For this table we took 16 crystals that contain copper and ran PET-OMat-S calculations in UPET to get their maximum zone-centre phonon frequency without LO shift, mean nearest-neighbour distance and formation energy. The mean atomic mass in the table was not a calculated result. It followed directly from the formula.

```
crystal        structure  max. phonon at Γ, no LO shift (cm⁻¹)  mean nearest-neighbour distance (Å)  formation energy (eV/atom)  mean atomic mass (u)
NaVCuN2            P-4m2                                 519.9                                2.104                     -0.2915                  33.1
ZnCuS2             P-4m2                                 300.3                                2.293                     -0.4553                  48.3
TiCoCu2Se4         I-42m                                 293.0                                2.416                     -0.4094                  68.7
Ni2CuSn            P-6m2                                 278.2                                2.432                      0.1138                  74.9
ScZn2CuSe4         I-42m                                 271.9                                2.478                     -0.8269                  69.4
MnCoCu5Pd           Pmm2                                 254.3                                2.543                      0.0316                  67.3
AlGaCu2Rh2Ru2       P4mm                                 303.2                                2.573                     -0.1885                  79.0
Al2Cu          CdI2 type                                 342.0                                2.576                     -0.1044                  39.2
Cu3Ir               C2/m                                 242.5                                2.590                      0.0843                  95.7
Ga6CuPt            P-6m2                                 179.4                                2.615                     -0.1233                  84.6
ZrNbCu2             Pmma                                 254.7                                2.618                      0.0204                  77.8
InCuPd             P-6m2                                 205.5                                2.627                     -0.2242                  94.9
CuAuSb            P4/nmm                                 185.4                                2.638                      0.0449                 127.4
CuAgSnBi            Pmm2                                 195.6                                2.710                      0.0795                 124.8
CuPd3               Cmmm                                 240.7                                2.725                     -0.0682                  95.7
Sr2CaMgCu4Sb4       C2/m                                 209.6                                2.791                     -0.5383                  81.7
```

As a tendency rather than a strict rule, the crystals with the larger mean nearest-neighbour distances also had the higher mean atomic masses. Al2Cu and Ni2CuSn were among the cases that broke the trend. With 2.576 Å, Al2Cu had a mean nearest-neighbour distance that was larger than the 2.432 Å of Ni2CuSn, and still its mean atomic mass of 39.2 u was lower than the 74.9 u of Ni2CuSn. We saw the same thing again with Sr2CaMgCu4Sb4 and Cu3Ir. Of the two, Sr2CaMgCu4Sb4 had the larger mean nearest-neighbour distance (2.791 Å versus 2.590 Å), and still it had the lower mean atomic mass, 81.7 u versus 95.7 u. The mean nearest-neighbour distance alone did not settle the mean atomic mass. Al2Cu at 2.576 Å and Cu3Ir at 2.590 Å were close in mean nearest-neighbour distance, yet their mean atomic masses were 39.2 u and 95.7 u.